Calculations with PBEsol, carried out in VASP, provided the formation energy and mean nearest-neighbour distance of the 10 crystals that contain aluminium given in the table. The mean atomic mass is given for reference and is derived from the chemical formula alone.

```
crystal              mean atomic mass (u)  formation energy (eV/atom)  mean nearest-neighbour distance (Å)
AlSn3N (Pm-3m)                      79.42                      0.4379                                2.545
Al5W (R32)                          53.12                     -0.1482                                2.714
Al5In3Sb3As2P3 (Pm)                 67.96                     -0.2231                                2.483
AlIn3C2O2 (P3m1)                    53.43                     -0.2532                                2.091
TiAl3 (P6_3/mmc)                    32.20                     -0.3312                                2.759
Al8Ni5Cu2Ir (Cmmm)                  51.79                     -0.5954                                2.497
Ti6AlInC2 (P4/mmm)                  45.30                     -0.6375                                2.251
La2AlPt3 (R-3m)                    148.34                     -1.0617                                2.796
La2MnAlSe6 (P4/mmm)                 83.36                     -1.0708                                2.611
Sc4AlGaN6 (P4/mmm)                  30.05                     -1.5717                                2.124
```

The formation energy is highest for AlSn3N (0.4379 eV/atom) and lowest for Sc4AlGaN6 (-1.5717 eV/atom). The formation energy does not follow the mean atomic mass in any clear way for these crystals.